The table lists mean nearest-neighbour distance and density for 13 crystals of four elements, calculated at the SevenNet-l3i5 level with SevenNet. The column of mean atomic mass follows directly from each formula.

```
crystal     structure  mean nearest-neighbour distance (Å)  density (g/cm³)  mean atomic mass (u)
Y4MgScOs2        R-3m                                3.057              7.4                   101
MnCoNiPb        F-43m                                2.651             11.0                    95
Ga4Sb2AsP          P1                                2.482              5.1                    79
NaZr2BiO6      P4/mmm                                2.238              5.9                    51
ZrTa2Nb3N6       Amm2                                2.201             10.2                    68
Sr2ZrPbO6        Pmm2                                2.195              6.1                    57
Sr2TaBiO6         R-3                                2.146              7.2                    66
GaPb2SbO6      P4/mmm                                2.130              9.0                    70
AlGaIn4N6          Cm                                2.036              6.2                    53
Ti2NbPbO6         R32                                2.020              6.8                    49
Li2ZrTeO6          R3                                1.978              4.9                    33
YAl6InO12          P1                                1.837              4.2                    28
SrAl2Ge2O8        P-3                                1.814              3.5                    32
```

Y4MgScOs2 has the largest mean nearest-neighbour distance (3.057 Å), SrAl2Ge2O8 the smallest (1.814 Å). A larger mean nearest-neighbour distance tends to go with a higher mean atomic mass. One departure: NaZr2BiO6 exceeds GaPb2SbO6 in mean nearest-neighbour distance (2.238 Å against 2.130 Å), while its mean atomic mass of 51 u is lower than the 70 u of GaPb2SbO6.